Crystals that contain tin compared by band gaps

The rows hold 7 crystals that contain tin. Their band gaps are calculated values, obtained with AM05 in ABINIT. r2SCAN was used for the relaxation that preceded these calculations. Mean atomic masses follow from the formulas. They are not results of the calculations.

```
crystal            band gap (eV)  mean atomic mass (u)
GeSn (NiAs type)           0.000                    96
SiSn (I-4m2)               0.000                    73
GeSnTeS (P4/mmm)           0.000                    88
Ag2SnPbO4 (P-6m2)          0.202                    76
WSnO5 (Pmc2_1)             0.546                    55
SnO2 (P4_2/nmc)            1.091                    50
Zr2SiSnO8 (Imm2)           2.460                    38
```

Of the crystals, 4 contain oxygen. Their mean band gap is 1.075 eV, against 0.000 eV for the others. Where the mean atomic mass is higher, the band gap is mostly smaller. Exceptions exist. Take Ag2SnPbO4: its mean atomic mass, 76 u, is higher than that of SiSn, 73 u. Yet its band gap, 0.202 eV, is larger than that of SiSn, 0.000 eV.